### Band gaps across crystals that contain oxygen

Calculations with LDA, run in CP2K, supply the band gaps of the 16 crystals that contain oxygen in the table. We derive the mean atomic mass from the formula rather than from the calculations.

```
crystal                   mean atomic mass (u)  band gap (eV)
CO2 (P3_121)                                15           6.17
Si2CO2 (I-4m2)                              20           2.63
GaHO2 (Pmn2_1)                              26           3.55
Sc2O3 (R3m)                                 28           2.87
TiMnO3 (R3c)                                30           0.39
ScGaO3 (R3c)                                33           3.98
MgAg2C2O6 (R-3)                             33           1.25
NaMoO3 (R-3c)                               33           0.00
ZrTiGe2O6 (P4/mmm)                          38           1.04
Al2CdSnO6 (P-6m2)                           38           0.00
Y2O3 (Pbcn)                                 45           4.23
La2ScTiO6 (P4/mmm)                          47           0.00
AlIn3Cu4O8 (C2/m)                           47           0.49
ZnCdO2 (Pmmm)                               52           0.00
KBiO3 (cubic perovskite)                    59           0.00
InAg3O2 (Cmce)                              78           0.00
```

The 3 crystals that contain carbon have a mean band gap of 3.35 eV, the others one of 1.27 eV. The band gap and the mean atomic mass mostly move in opposite directions in this table. One exception involves Y2O3 and TiMnO3. Although Y2O3 has the larger band gap, with 4.23 eV against 0.39 eV, its mean atomic mass of 45 u is higher than that of TiMnO3, 30 u.